Below are 11 crystals of space group P3m1 with their minimum direct gaps. The values come from calculations with G0W0@PBE, run in VASP. Before these calculations, all crystal structures had been relaxed with LDA. Unlike the other values, the mean atomic mass follows directly from the formula.

```
crystal  minimum direct gap (eV)  mean atomic mass (u)
GaAlSb2                     0.85                 85.06
GaAlAs2                     1.71                 61.64
GaInP2                      1.48                 61.62
YGaN2                       2.03                 46.66
GaAlP2                      2.65                 39.66
Al3AsP2                     3.27                 36.30
Mg3SeS2                     4.50                 36.00
AlGa2N3                     3.82                 34.74
GaAlN2                      4.49                 31.18
Sc3BN4                      3.29                 25.21
GaB2PN2                     2.43                 25.06
```

In general, the higher the mean atomic mass, the smaller the minimum direct gap. This does not hold for Mg3SeS2 and GaB2PN2. Mg3SeS2 has the higher mean atomic mass of the two, 36.00 u against 25.06 u. Its minimum direct gap of 4.50 eV is larger than the 2.43 eV of GaB2PN2. Mg3SeS2 has the largest minimum direct gap in the table, 4.50 eV. GaAlSb2 has the smallest minimum direct gap, 0.85 eV. Going down the group in GaAlN2 4.49 eV, GaAlP2 2.65 eV, GaAlAs2 1.71 eV, GaAlSb2 0.85 eV, the minimum direct gap falls at each step.